## Calculated elastic constant C11, maximum zone-centre phonon frequency without LO shift and formation energy of crystals that contain carbon

Calculations with PET-MAD-S 1.6 in UPET supplied the elastic constant C11, maximum zone-centre phonon frequency without LO shift and formation energy shown below for 12 crystals that contain carbon.

```
crystal,C11 (GPa),"max. phonon at Γ, no LO shift (cm⁻¹)",formation energy (eV/atom)
TaVC2 (P-6),386,801.35,-0.15
TaMoC2 (P-6),431,803.77,-0.09
Ge2SnPb5C4 (P3m1),85,590.56,1.04
Ca2Y2P2C (P-6m2),104,441.15,-0.81
Ca2Y2Bi2C (P-6m2),69,428.04,-0.52
ZrMoCN (R3m),420,617.59,-0.85
LiInC12 (P6/mmm),625,1261.84,-0.03
ZrTa4C5 (R-3m),440,639.12,-0.81
ZrMoSiC (R3m),292,623.21,-0.46
In2CS (R3m),142,545.83,0.09
Si5Sn3C6 (R3m),159,1093.58,0.78
Mg2MoC2F (P-6m2),275,706.82,-0.84
```

There is a general tendency for the elastic constant C11 to be higher in crystals with a higher maximum zone-centre phonon frequency without LO shift. One exception is Si5Sn3C6: its maximum zone-centre phonon frequency without LO shift of 1093.58 cm⁻¹ is higher than the 617.59 cm⁻¹ of ZrMoCN, but its elastic constant C11, 159 GPa, is lower than that of ZrMoCN, 420 GPa.

Splitting the table gives a mean elastic constant C11 of 419 GPa for the 3 crystals that contain tantalum and of 241 GPa for all others. The elastic constant C11 is highest for LiInC12 and lowest for Ca2Y2Bi2C, the two values being 625 GPa and 69 GPa.